For 15 crystals that contain titanium, the maximum zone-centre phonon frequency without LO shift, minimum optical phonon frequency, volume per atom and formation energy given here were computed with PET-OMAD-S, using UPET.

\begin{tabular}{lrrrrr}
\hline
crystal & structure & max. phonon at Γ, no LO shift (cm⁻¹) & min. optical phonon at Γ (cm⁻¹) & volume per atom (Å³) & formation energy (eV/atom) \\
\hline
TiTa2Nb2N5 & I4/mmm & 608.1 & 80.7 & 10.27 & -1.33 \\
ZrTiN2 & P4/mmm & 578.2 & 225.4 & 10.65 & -1.89 \\
TiTa4NbC6 & Cm & 708.4 & 100.2 & 10.79 & -0.75 \\
TiSiN & I-4m2 & 651.2 & -336.8 & 11.00 & -0.74 \\
TiVC2 & P-6m2 & 708.0 & 292.3 & 11.09 & -0.49 \\
TiTaW2N4 & P3m1 & 711.5 & -32.7 & 11.94 & -0.70 \\
TiWC & P3m1 & 684.0 & 177.0 & 12.28 & -0.54 \\
TiNbCu4 & Amm2 & 260.9 & 101.6 & 13.19 & 0.02 \\
TiTaSi2Ge2 & F222 & 371.3 & 132.6 & 14.88 & -0.51 \\
TiNbSi2Ge2 & C2 & 362.6 & 140.1 & 14.89 & -0.56 \\
Ti2Pd3MoGe3 & Amm2 & 269.6 & 93.1 & 15.10 & -0.58 \\
TiAl4Mo & Amm2 & 367.4 & 160.1 & 15.26 & -0.30 \\
Ti2CuW3 & C2 & 290.9 & 35.1 & 15.26 & 0.21 \\
Ti5Ta & P-62m & 286.1 & 110.6 & 16.89 & 0.03 \\
NaTi2PC & P4mm & 583.3 & 107.0 & 18.77 & -0.42 \\
\hline
\end{tabular}

As a rule, though with exceptions, a crystal whose formation energy is higher also has a larger volume per atom. Compare TiVC2 with Ti2Pd3MoGe3. The former has the higher formation energy, -0.49 eV/atom against -0.58 eV/atom, but its volume per atom is smaller, 11.09 Å³ against 15.10 Å³. The same pattern is broken again by Ti2CuW3 and NaTi2PC. Here Ti2CuW3 shows the higher formation energy (0.21 eV/atom, while NaTi2PC has -0.42 eV/atom), and still the volume per atom of Ti2CuW3, 15.26 Å³, is smaller than the 18.77 Å³ of NaTi2PC. The 4 crystals that contain nitrogen have a mean formation energy of -1.17 eV/atom, while the remaining ones average -0.35 eV/atom.

Where the table gives a negative phonon frequency, that frequency is in fact imaginary, so the crystal is not stable in the structure shown.